The following table gives the calculated band gaps of 7 crystals of space group Imm2. The calculations were carried out with PBEsol in FLEUR. The geometries had been obtained in advance by relaxation with PBE. Unlike the other quantities, the mean atomic mass follows from the formula and is not a calculated result.

```
crystal   mean atomic mass (u)  band gap (eV)
Al2InN3                     35           1.60
AlGaInP3                    51           1.27
Ga2InP3                     58           0.95
Ga2InN3                     49           0.53
ZrWN2                       76           0.00
Ga2InAs3                    80           0.00
Ga2InSb3                   103           0.00
```

When one element is exchanged for its heavier homologue down the group, as in Ga2InN3 0.53 eV, Ga2InP3 0.95 eV, Ga2InAs3 0.00 eV, Ga2InSb3 0.00 eV, the band gap does not change in a single direction. As a rule, though not without exceptions, the crystals with the higher mean atomic masses are those with the smaller band gaps. An exception is provided by AlGaInP3 and Ga2InN3. The mean atomic mass is higher for AlGaInP3, at 51 u compared with 49 u, yet the band gap of AlGaInP3 is larger, at 1.27 eV compared with 0.53 eV.